We calculated the band gaps of 11 crystals of space group R-3m that contain oxygen. The method was PBEsol. The calculations ran in Quantum ESPRESSO 7.5. The mean atomic mass comes from the formula alone. No calculation was needed for it.

```
crystal,mean atomic mass (u),band gap (eV)
Na2NbMn3O8,30.84,0.0
Zr2HfTiO8,44.73,2.0
NaTlO2,64.84,0.6
ScSb5O12,46.99,3.0
LaTaS2O2,69.33,0.5
LaSb5O12,52.21,3.2
ZnNiO2,39.02,0.3
LiWO2,55.69,0.0
YSb5O12,49.43,3.1
Sc4Cu3AgO8,37.90,2.1
Sc3Zn2InO8,36.32,2.9
```

There is no clear link between the band gap and the mean atomic mass in this set. Split the table into two groups. The 3 crystals that contain antimony have a mean band gap of 3.1 eV. The rest have a mean of 1.1 eV. In ScSb5O12 3.0 eV, YSb5O12 3.1 eV, LaSb5O12 3.2 eV, one element moves down its group. The band gap increases every time.